Data set: refractive index, mean nearest-neighbour distance, birefringence and minimum optical phonon frequency of crystals of space group R-3

This table lists the refractive index, mean nearest-neighbour distance, birefringence and minimum optical phonon frequency of 11 crystals of space group R-3. We calculate all values with LDA in VASP 6.6.1.

| crystal | long-wavelength refractive index | mean nearest-neighbour distance (Å) | birefringence, extraordinary less ordinary index | min. optical phonon at Γ (cm⁻¹) |
|---|---|---|---|---|
| Li2ZrMoO6 | 2.5 | 1.93 | 0.0672 | 90.39 |
| CsAsF6 | 1.5 | 1.90 | 0.0100 | 86.31 |
| MgSiO3 | 1.8 | 1.80 | -0.0349 | 295.83 |
| La2AlGaO6 | 2.2 | 2.00 | -0.0392 | 29.42 |
| YAlO3 | 2.0 | 1.95 | -0.0407 | 183.91 |
| ScAlO3 | 2.0 | 1.91 | -0.0616 | 242.37 |
| MgGeO3 | 1.9 | 1.89 | -0.0879 | 205.69 |
| MgSnO3 | 2.0 | 2.03 | -0.0914 | 158.78 |
| La2LuAlO6 | 2.2 | 2.02 | -0.0985 | 49.56 |
| La2YAlO6 | 2.2 | 2.03 | -0.1069 | 75.45 |
| MgTiO3 | 2.2 | 1.89 | -0.3022 | 231.87 |

In most cases, a crystal whose mean nearest-neighbour distance is larger has a lower minimum optical phonon frequency. The tendency does not hold for YAlO3 and CsAsF6. Although YAlO3 has a larger mean nearest-neighbour distance (1.95 Å, against 1.90 Å for CsAsF6), its minimum optical phonon frequency of 183.91 cm⁻¹ is higher than the 86.31 cm⁻¹ of CsAsF6.

MgSnO3 and La2AlGaO6 give another counterexample. Compared with La2AlGaO6, MgSnO3 shows a larger mean nearest-neighbour distance (2.03 Å versus 2.00 Å) together with a higher minimum optical phonon frequency (158.78 cm⁻¹ versus 29.42 cm⁻¹). La2AlGaO6 shows the lowest minimum optical phonon frequency (29.42 cm⁻¹), while MgSiO3 shows the highest (295.83 cm⁻¹).

These results describe crystals that may or may not be made in practice, and some of them exist only on paper.